Computed band gap and effective hole mass for a set of crystals that contain sulfur

Calculated values of the band gap and effective hole mass are presented for 12 crystals that contain sulfur. The calculations were carried out with VASP at the SCAN level. Prior to these calculations, all structures were relaxed using r2SCAN+D3(BJ). Values of the mean atomic mass are derived from the formula rather than from the calculations. The synthesisability of all these crystals cannot be assessed from such calculations, and certain of them are known only as hypothetical structures.

\begin{tabular}{lrrrr}
\hline
crystal & structure & mean atomic mass (u) & band gap (eV) & hole mass (mₑ) \\
\hline
MoSeS & P6\_3mc & 69.0 & 0.92 & 0.808 \\
GeSnSe3S & Pm & 76.7 & 0.30 & 0.547 \\
ZrHfTi2S8 & P2/m & 51.8 & 0.55 & 0.656 \\
GeS2 & Ibam & 45.6 & 2.19 & 1.850 \\
HfPt2S6 & P-31m & 84.6 & 1.34 & 0.701 \\
WMo3S8 & Pmm2 & 60.7 & 1.01 & 0.715 \\
WS2 & R3m & 82.7 & 1.19 & 0.661 \\
H3C3S & P2\_1/c & 10.2 & 1.64 & 0.868 \\
W2Se3S & C2/m & 106.1 & 1.09 & 0.837 \\
W2MoS6 & Cm & 72.9 & 1.10 & 0.803 \\
Hg3BiSbS2Cl8 & Cm & 85.3 & 2.98 & 2.903 \\
WMoSe2S2 & Cm & 83.6 & 1.01 & 0.794 \\
\hline
\end{tabular}

The band gap is largest for Hg3BiSbS2Cl8, at 2.98 eV, and smallest for GeSnSe3S, at 0.30 eV. In broad terms, the band gap tends to be larger where the effective hole mass is larger. One exception is MoSeS relative to WS2. The effective hole mass is 0.808 mₑ for MoSeS and 0.661 mₑ for WS2, but the band gap of MoSeS, 0.92 eV, is smaller than the 1.19 eV of WS2. A second counter-example is provided by W2Se3S and HfPt2S6, where W2Se3S has the larger effective hole mass (0.837 mₑ and 0.701 mₑ, respectively) but its band gap is smaller (1.09 eV and 1.34 eV, respectively). The 4 crystals that contain selenium have a mean band gap of 0.83 eV, compared with 1.50 eV for the remainder.